**Table of mean nearest-neighbour distance and minimum direct gap for crystals of space group Pm**

For 17 crystals of space group Pm, the mean nearest-neighbour distance and minimum direct gap were calculated with PBE using GPAW, and the results are given below.

```
crystal     mean nearest-neighbour distance (Å)  minimum direct gap (eV)
RbLaAl2As2                               2.8060                     0.27
KLaAl2As2                                2.7767                     0.25
MgCd5Te3S3                               2.6186                     0.64
AlIn3As3P                                2.5358                     0.20
Ga2Tl2SeS3                               2.5009                     1.11
AlGaIn2P4                                2.4368                     1.07
Si7Sn                                    2.3931                     0.24
Si3Ge                                    2.3838                     0.66
Al3BAs4                                  2.2954                     0.50
AlBP2                                    2.0852                     0.66
Ge3Sn3N8                                 1.9141                     0.54
ZrSi7C8                                  1.9111                     1.66
HfGe2N4                                  1.8986                     1.23
HfGe5N8                                  1.8742                     1.46
Al3InO6                                  1.8535                     1.91
Y2SiGeO7                                 1.7928                     4.15
ScAl2BN4                                 1.7733                     2.56
```

In this table, the mean nearest-neighbour distance tends to fall as the minimum direct gap rises. Compare Ga2Tl2SeS3 and Ge3Sn3N8: the minimum direct gap is 1.11 eV for Ga2Tl2SeS3 and 0.54 eV for Ge3Sn3N8, yet the mean nearest-neighbour distance of Ga2Tl2SeS3, 2.5009 Å, is larger than that of Ge3Sn3N8, 1.9141 Å. MgCd5Te3S3 and Si7Sn also break the tendency: MgCd5Te3S3 has the larger minimum direct gap, 0.64 eV compared with 0.24 eV, while its mean nearest-neighbour distance of 2.6186 Å is larger than the 2.3931 Å of Si7Sn.